### Maximum shift of a host atom and defect formation energy across point defects in crystals that contain oxygen

The table lists 10 point defects in crystals that contain oxygen with their maximum shift of a host atom and defect formation energy. All values come from MACE-MPA-0 calculations run in MACE.

<table>
<tr><th>crystal</th><th>crystal structure</th><th>defect</th><th>max. shift of a host atom (Å)</th><th>defect formation energy (eV)</th></tr>
<tr><td>Ba4Ta2O9</td><td>P6_3/m</td><td>Ba vacancy (site 3 of 3), cell of 29 atoms</td><td>1.25</td><td>6.426</td></tr>
<tr><td>MgO</td><td>wurtzite</td><td>H interstitial, cell of 37 atoms</td><td>0.80</td><td>1.293</td></tr>
<tr><td>SiSn3O8</td><td>Cmmm</td><td>O vacancy (next to 3 Sn), cell of 23 atoms</td><td>0.58</td><td>4.511</td></tr>
<tr><td>GeSn3O8</td><td>Cmmm</td><td>Ge-on-Sn antisite (site 1 of 2), cell of 48 atoms</td><td>0.12</td><td>0.516</td></tr>
<tr><td>Mg3Zn2O5</td><td>R-3m</td><td>Mg-on-Zn antisite, cell of 40 atoms</td><td>0.03</td><td>-2.858</td></tr>
<tr><td>Al3GaO6</td><td>Cm</td><td>Ga-on-Al antisite (site 3 of 3), cell of 30 atoms</td><td>0.07</td><td>2.842</td></tr>
<tr><td>MgZnO2</td><td>R-3m</td><td>Mg vacancy, cell of 27 atoms</td><td>0.19</td><td>6.020</td></tr>
<tr><td>La2Sn2O7</td><td>Fd-3m</td><td>O vacancy (next to 4 La), cell of 43 atoms</td><td>0.09</td><td>6.623</td></tr>
<tr><td>AlInO3</td><td>P6_3/mmc</td><td>O vacancy (3-fold site), cell of 29 atoms</td><td>0.11</td><td>6.617</td></tr>
<tr><td>LuPO4</td><td>I4_1/amd</td><td>P-on-Lu antisite, cell of 36 atoms</td><td>0.29</td><td>9.306</td></tr>
</table>

In the table, the Ba vacancy in Ba4Ta2O9 has the largest maximum shift of a host atom. That value is 1.25 Å. At the other end sits the Mg-on-Zn antisite in Mg3Zn2O5, with 0.03 Å. Put the defect formation energy next to the maximum shift of a host atom. No clear pattern shows up in this set.